The table listed the minimum direct gaps of 14 crystals that contain oxygen, calculated with r2SCAN+D3(BJ) in VASP. The geometries used here came from an earlier relaxation with PBE+D3(BJ). The mean atomic mass listed for each crystal followed from its formula and was not computed.

```
crystal	mean atomic mass (u)	minimum direct gap (eV)
CdSnO2 (Pmm2)	65.78	0.52
Sn2CO2 (I-4m2)	56.29	0.57
MgCdSn2O4 (Pm)	54.77	1.36
SnO2 (CdI2 type)	50.24	2.32
GeSb2O5 (Imm2)	49.52	1.17
SiSb2O5 (Imm2)	43.95	1.60
MgSnO2 (P4/nmm)	43.75	1.99
Sb2CO5 (Imm2)	41.94	1.68
GaCuO2 (Pna2_1)	41.32	0.23
Li2TeO3 (C2/c)	31.58	3.94
AlHO2 (Pmmn)	15.00	5.81
AlHO2 (Cmc2_1)	15.00	6.18
AlHO2 (Pnma)	15.00	6.68
KBH8O7 (P-1)	10.00	4.55
```

No crystal in the table exceeded AlHO2 (Pnma) in minimum direct gap, which came to 6.68 eV, and none fell below GaCuO2, at 0.23 eV. The table showed a tendency for crystals of higher mean atomic mass to have a smaller minimum direct gap. Not every crystal followed this tendency. SnO2, with a mean atomic mass of 50.24 u, had a higher mean atomic mass than GaCuO2 (41.32 u), yet its minimum direct gap of 2.32 eV was larger than the 0.23 eV of GaCuO2.